Maximum shift of a host atom and outward shift of the neighbours of point defects in crystals that contain silicon

This table covers 11 point defects in crystals that contain silicon. For each, the maximum shift of a host atom and outward shift of the neighbours were computed with GFN1-xTB. Tblite was used.

```
crystal    crystal structure                                                                                              defect  max. shift of a host atom (Å)  mean outward shift of neighbours (Å)
Si5Sn                   P3m1                                                          Si vacancy (site 4 of 5), cell of 23 atoms                          1.216                                 -0.48
Si2GeSn                 P3m1                                                                        Sn vacancy, cell of 35 atoms                          0.923                                 -0.71
SiSn                    P3m1                                                  Si-on-Sn antisite (next to 4 Sn), cell of 24 atoms                          0.629                                 -0.32
SiGe2Sn                  R3m                                                          Sn vacancy (site 1 of 2), cell of 31 atoms                          0.538                                 -0.43
Si4Ge3Sn                P3m1                                                         Ge vacancy (next to 4 Si), cell of 31 atoms                          0.398                                 -0.23
SiC                   P6_3mc          C-on-Si antisite (site 1 of 2), +4.5% biaxial strain in the (0001) plane, cell of 32 atoms                          0.264                                 -0.24
Si3GeSnC3               P3m1                                                          Si vacancy (site 1 of 3), cell of 31 atoms                          0.255                                  0.24
Si2Ge3Sn               I-4m2  Sn-on-Ge antisite (next to 2 Si and 2 Sn), +1% biaxial strain in the (001) plane, cell of 54 atoms                          0.162                                  0.15
Si2GeSn3                P3m1                                                  Ge-on-Si antisite (next to 4 Sn), cell of 24 atoms                          0.042                                  0.03
SiGe3                 P2_1/m            Si-on-Ge antisite (site 1 of 3), +2% biaxial strain in the (001) plane, cell of 32 atoms                          0.041                                 -0.03
SiGe4Sn                 P3m1                                                                 Ge-on-Si antisite, cell of 24 atoms                          0.031                                  0.03
```

Of all entries, the outward shift of the neighbours of the Si vacancy in Si3GeSnC3 is largest (0.24 Å). That of the Sn vacancy in Si2GeSn is smallest (-0.71 Å). In most cases, a larger outward shift of the neighbours goes with a smaller maximum shift of a host atom. Exceptions may occur. The Si vacancy in Si3GeSnC3 is an exception. Its outward shift of the neighbours is larger than that of the Si-on-Ge antisite in SiGe3 (0.24 Å against -0.03 Å). Yet its maximum shift of a host atom, 0.255 Å, is larger than that of the Si-on-Ge antisite in SiGe3, 0.041 Å.